I calculated the density and volume per atom of 6 crystals of space group I4/mmm with r2SCAN+D3(BJ), using the unnamed code, and collected the results in the table below. The mean atomic mass is not a result of the calculations. It follows directly from each formula.

| crystal | mean atomic mass (u) | density (g/cm³) | volume per atom (Å³) |
|---|---|---|---|
| Cu3Au | 96.90 | 12.609 | 12.8 |
| WSi2 | 80.00 | 10.044 | 13.2 |
| SrO2 | 39.87 | 4.816 | 13.7 |
| PbF4 | 56.64 | 6.534 | 14.4 |
| BaO2 | 56.44 | 5.712 | 16.4 |
| Ag3Au | 130.15 | 12.765 | 16.9 |

In this table Ag3Au reaches the largest volume per atom, 16.9 Å³, while Cu3Au has the smallest volume per atom, 12.8 Å³. I could not find a clear link between the volume per atom and the mean atomic mass in these data.